The table lists the elastic constant C44, elastic constant C11 and lattice parameter a of 7 crystals with the zinc-blende structure, calculated with MACE-MPA-0 in MACE.

| crystal | C44 (GPa) | C11 (GPa) | a (Å) |
|---|---|---|---|
| GaN | 150 | 222.1 | 4.5378 |
| MoC | 24 | 161.2 | 4.6661 |
| BAs | 101 | 245.5 | 4.8062 |
| AlAs | 49 | 114.8 | 5.7185 |
| GaAs | 46 | 92.0 | 5.7391 |
| InAs | 30 | 67.8 | 6.1954 |
| GePb | 14 | 39.2 | 6.3594 |

The lattice parameter a ranges from 4.5378 Å for GaN to 6.3594 Å for GePb. Most crystals with a higher elastic constant C11 show a smaller lattice parameter a, although the pattern is not strict. The tendency does not hold for BAs and GaN. With 245.5 GPa against 222.1 GPa, BAs leads in elastic constant C11, while its lattice parameter a of 4.8062 Å is larger than the 4.5378 Å of GaN.